Listed below are the calculated minimum direct gaps of 16 crystals with the zinc-blende structure. The calculations were done with WC in FLEUR. We did not relax the structures again. They had already been relaxed with r2SCAN. The mean atomic mass is given for reference. It depends only on the formula and was not computed.

```
crystal  mean atomic mass (u)  minimum direct gap (eV)
GaAs                    72.32                     0.34
CdSe                    95.69                     0.40
ZrC                     51.62                     0.48
CdTe                   120.00                     0.55
ZnO                     40.69                     0.59
SnC                     65.36                     0.69
CdS                     72.23                     0.94
ZnTe                    96.49                     1.10
ZnSe                    72.18                     1.13
GaN                     41.87                     1.66
AlAs                    50.95                     1.87
ZnS                     48.72                     1.99
BSb                     66.28                     2.54
AlP                     28.98                     3.09
BeS                     20.54                     5.54
BN                      12.41                     8.82
```

- Among the crystals in the table, BN has the largest minimum direct gap (8.82 eV) and GaAs has the smallest minimum direct gap (0.34 eV).
- Looking down the table, one sees that the mean atomic mass mostly runs opposite to the minimum direct gap: crystals with a larger minimum direct gap usually have a lower mean atomic mass.
- BSb is an exception to this trend: its minimum direct gap is larger than that of ZnO (2.54 eV against 0.59 eV), yet its mean atomic mass is higher (66.28 u against 40.69 u).
- ZnTe and ZrC are likewise an exception, since ZnTe has the larger minimum direct gap, 1.10 eV compared with 0.48 eV, but a mean atomic mass that is higher: 96.49 u compared with 51.62 u.
- The series CdS 0.94 eV, CdSe 0.40 eV, CdTe 0.55 eV differs in a single element, taken from successive rows of one group, yet the minimum direct gap shows no steady trend along it.